# Transverse speed of sound, minimum optical phonon frequency, bulk modulus and Poisson's ratio in crystals of space group F222

This entry lists 6 crystals of space group F222 together with their transverse speed of sound, minimum optical phonon frequency, bulk modulus and Poisson's ratio, which I obtained from MACE-MPA-0 calculations in MACE 0.3.16.

```
crystal   transverse speed of sound (km/s)  min. optical phonon at Γ (cm⁻¹)  bulk modulus (GPa)  Poisson's ratio
Si3GeSn2                             1.792                             35.4                  71           0.3881
HfTiSi4                              3.912                            137.5                 154           0.2445
TiNbGe4                              3.750                            102.2                 156           0.2292
ZrWSi4                               3.866                            117.3                 175           0.2458
HfWSi4                               3.538                            101.0                 187           0.2514
TiWSi4                               4.546                            149.4                 215           0.2263
```

Of all entries, TiWSi4 comes out with the highest minimum optical phonon frequency (149.4 cm⁻¹), while Si3GeSn2 has the lowest (35.4 cm⁻¹). The order by transverse speed of sound and the order by minimum optical phonon frequency are identical, without exception. The series TiWSi4 149.4 cm⁻¹, ZrWSi4 117.3 cm⁻¹, HfWSi4 101.0 cm⁻¹ shows the minimum optical phonon frequency falling with each heavier element of the group.